# Notes on net spin moment per atom and band gap on the k-point mesh in crystals of four elements

Table of net spin moment per atom and band gap on the k-point mesh, calculated with r2SCAN in VASP, covering 9 crystals of four elements. The crystal structures used here come from relaxations done with PBE+U. Gaps under 0.1 eV are given as zero. Mean atomic masses were taken from the formulae and are not outputs of the runs.

| crystal | structure | net moment per atom (μB) | gap on the k-point mesh (eV) | mean atomic mass (u) |
|---|---|---|---|---|
| NaMnS2O8 | P321 | 0.333 | 0.00 | 22.50 |
| Zn3CdNi8O16 | P-4m2 | 0.286 | 0.00 | 36.93 |
| Mg3V8CoO16 | C2 | 0.107 | 0.31 | 28.41 |
| Cs2KCrF7 | P4/mbm | 0.182 | 0.38 | 44.54 |
| RbK2MnO3 | C2/m | 0.000 | 0.74 | 38.09 |
| CsNaNiO2 | C2/m | 0.000 | 0.78 | 49.32 |
| CsBaVF7 | Cmcm | 0.100 | 0.87 | 45.42 |
| RbKFe2F6 | P4/mmm | 0.000 | 1.07 | 35.02 |
| NaSrFe2F7 | Imma | 0.000 | 1.07 | 32.30 |

On the whole, crystals with a larger net spin moment per atom have a smaller band gap on the k-point mesh, though not without exception. Compare CsBaVF7 with RbK2MnO3: CsBaVF7 has the larger net spin moment per atom (0.100 μB against 0.000 μB) but the larger band gap on the k-point mesh (0.87 eV against 0.74 eV).